### Calculated formation energy and volume per atom of crystals that contain iron

Calculated with RPBE in VASP 6.6.1, the formation energy and volume per atom of 15 crystals that contain iron are set out below. The mean atomic mass is not a calculated result but follows from the formula.

| crystal | structure | formation energy (eV/atom) | volume per atom (Å³) | mean atomic mass (u) |
|---|---|---|---|---|
| FeNi2Rh | P3m1 | 0.0306 | 12.5 | 69.0 |
| Fe2Co3Pd3 | P-4m2 | −0.0194 | 13.3 | 76.0 |
| FeNi2Pt | P3m1 | −0.0230 | 13.0 | 92.1 |
| Fe2Co3Ni3 | P-4m2 | −0.0551 | 11.4 | 58.1 |
| Fe2Co3Pt3 | P-4m2 | −0.1563 | 13.4 | 109.2 |
| AlFeMo | I4mm | −0.1812 | 13.5 | 59.6 |
| FeMoB2 | Pmc2_1 | −0.3695 | 9.5 | 43.4 |
| FeSi | CsCl type | −0.4264 | 10.7 | 42.0 |
| MnFeB2 | Pmc2_1 | −0.4264 | 8.3 | 33.1 |
| FeSi | P2_13 | −0.4516 | 11.2 | 42.0 |
| Zr6FeTe2 | P-62m | −0.5066 | 21.7 | 95.4 |
| InFe2BiO6 | R3 | −1.1527 | 12.6 | 53.1 |
| AlFe2BiO6 | R3 | −1.4563 | 11.6 | 44.4 |
| LaFe2BiO6 | R3 | −1.6855 | 13.0 | 55.6 |
| Ti2FeRuO6 | R3 | −1.9013 | 10.8 | 34.9 |

Of the crystals listed, Zr6FeTe2 has the largest volume per atom (21.7 Å³) and MnFeB2 the smallest volume per atom (8.3 Å³). The volumes per atom and mean atomic masses broadly rise together: crystals with a larger volume per atom mostly show a higher mean atomic mass. AlFeMo is an exception: its volume per atom is larger than that of FeNi2Pt (13.5 Å³ against 13.0 Å³), yet its mean atomic mass is lower (59.6 u against 92.1 u). Fe2Co3Pd3 and Fe2Co3Pt3 have nearly the same volume per atom (13.3 Å³ and 13.4 Å³) but clearly different mean atomic masses (76.0 u and 109.2 u). Going down the group, the volume per atom increases steadily: Fe2Co3Ni3 11.4 Å³, Fe2Co3Pd3 13.3 Å³, Fe2Co3Pt3 13.4 Å³.